# Minimum direct gap, mean nearest-neighbour distance, electron affinity and ionisation energy of films with (11-20) faces that contain nitrogen

Listed below are 9 films with (11-20) faces that contain nitrogen with their minimum direct gap, mean nearest-neighbour distance, electron affinity and ionisation energy, each worked out in SIESTA with PBE.

```
crystal          crystal structure                    film  minimum direct gap (eV)  mean nearest-neighbour distance (Å)  electron affinity (eV)  ionisation energy (eV)
InAlN2(11-20)                    –  7 Å, Al at the surface                      1.2                                 1.92                     4.4                     5.6
GaInN2(11-20)                    –  7 Å, Ga at the surface                      1.0                                 1.96                     4.8                     5.8
Y2ScAlN4(11-20)                  –  8 Å, Al at the surface                      1.6                                 2.02                     1.6                     3.2
AlGaAsN(11-20)                P3m1                   7.2 Å                      0.5                                 2.03                     4.5                     5.0
Ga2PN(11-20)                   R3m                   5.3 Å                      0.8                                 2.05                     4.4                     5.1
Y2ScGaN4(11-20)                  –  8 Å, Ga at the surface                      1.3                                 2.06                     1.9                     3.3
ScInN2(11-20)                    –  7 Å, Sc at the surface                      1.5                                 2.07                     2.1                     3.5
InN(11-20)                       –  7 Å, In at the surface                      0.7                                 2.14                     4.7                     5.3
YScN2(11-20)                     –  8 Å, Sc at the surface                      1.4                                 2.15                     1.3                     2.7
```

As a rule of thumb, the electron affinity tends to be smaller where the minimum direct gap is larger. There are exceptions. Not every crystal fits, though. GaInN2(11-20) has a larger minimum direct gap than AlGaAsN(11-20) (1.0 eV against 0.5 eV), yet a larger electron affinity (4.8 eV against 4.5 eV).

Taking the 4 crystals that contain scandium on their own, their minimum direct gap averages 1.4 eV. For the remaining crystals the mean is 0.8 eV. Looking down the minimum direct gap column, the largest value belongs to Y2ScAlN4(11-20) (1.6 eV) and the smallest to AlGaAsN(11-20) (0.5 eV).